A table of 13 crystals that contain sodium is given below, with the effective electron mass and band gap of each. These quantities were computed with LDA, and CP2K 2026.2 was used for the calculations. The crystal structures used here had been relaxed beforehand with a different method, r2SCAN.

| crystal | structure | electron mass (mₑ) | band gap (eV) |
|---|---|---|---|
| Na3AlP2 | Ibam | 0.2 | 1.3 |
| Na2Zn2O3 | P4_32_12 | 0.2 | 1.2 |
| Na2La2Sn3O10 | I4/mmm | 0.3 | 1.4 |
| K2Na2H4SeS3 | Cm | 0.3 | 2.5 |
| K4Na4I3ClO2 | Amm2 | 0.3 | 1.2 |
| K4Na4ICl3O2 | Amm2 | 0.4 | 1.0 |
| KNaCl2 | Cmcm | 0.4 | 3.0 |
| CsK2NaCl4 | Amm2 | 0.5 | 3.4 |
| K3NaSe2O8 | P-3m1 | 0.5 | 3.8 |
| Na2La2Ti3O10 | I4/mmm | 0.6 | 2.0 |
| NaMnPO4 | Pnma | 0.9 | 2.1 |
| Cs2NaLaCl6 | P4/mmm | 1.5 | 3.5 |
| NaScF4 | P-6 | 8.0 | 5.9 |

As a rule, crystals with a larger band gap are seen to have a larger effective electron mass as well, although there are exceptions. Not all crystals follow the trend, as Na3AlP2 and K4Na4ICl3O2 show. The band gap is larger for Na3AlP2 (1.3 eV versus 1.0 eV), but the effective electron mass of Na3AlP2, 0.2 mₑ, is smaller than that of K4Na4ICl3O2, 0.4 mₑ. Of all crystals in the table, NaScF4 has the largest band gap, 5.9 eV, while K4Na4ICl3O2 has the smallest band gap, 1.0 eV.